Below you'll find the volume per atom and density of 10 crystals that contain nitrogen. Everything was calculated in VASP at the PBE level. The mean atomic mass follows directly from the chemical formula, so no calculation was needed for it.

```
crystal,structure,volume per atom (Å³),density (g/cm³),mean atomic mass (u)
Ta2N,P6/mmm,18.2,11.5,125.3
HfN,P6/mmm,20.2,7.9,96.2
GaIn3SbN,P4/mmm,25.2,6.0,91.7
ZrTa2N4,P2/m,12.4,9.8,72.7
RbPd4N3,P4mm,23.4,4.9,69.1
TiWN2,P-6m2,10.1,10.7,64.9
YNbN2,P4/mmm,12.4,7.0,52.5
Si4N,P1,14.2,3.0,25.3
Si3N,Cu3Au type,12.6,3.2,24.6
Be2N,antifluorite,7.2,2.5,10.7
```

Of all the crystals listed, Ta2N comes out with the highest density, 11.5 g/cm³, while Be2N has the lowest, 2.5 g/cm³. In most cases, a crystal with a higher density also has a higher mean atomic mass. One exception is TiWN2 against GaIn3SbN: TiWN2 has the higher density (10.7 g/cm³ versus 6.0 g/cm³), but its mean atomic mass is lower, 64.9 u versus 91.7 u. Compare the volumes per atom: 25.2 Å³ for GaIn3SbN and 10.1 Å³ for TiWN2. That difference is the whole reason GaIn3SbN comes out less dense, even though its atoms weigh more. Likewise, for YNbN2 and RbPd4N3 the density is higher for YNbN2 (7.0 g/cm³ vs. 4.9 g/cm³), while the mean atomic mass of YNbN2 is lower, 52.5 u against 69.1 u. Even though the atoms of RbPd4N3 are heavier, it is the less dense of the two, because they take up more room: 23.4 Å³ per atom against 12.4 Å³ for YNbN2.

Keep in mind that volumes from PBE are usually a little larger than measured ones, which makes the densities a little too low.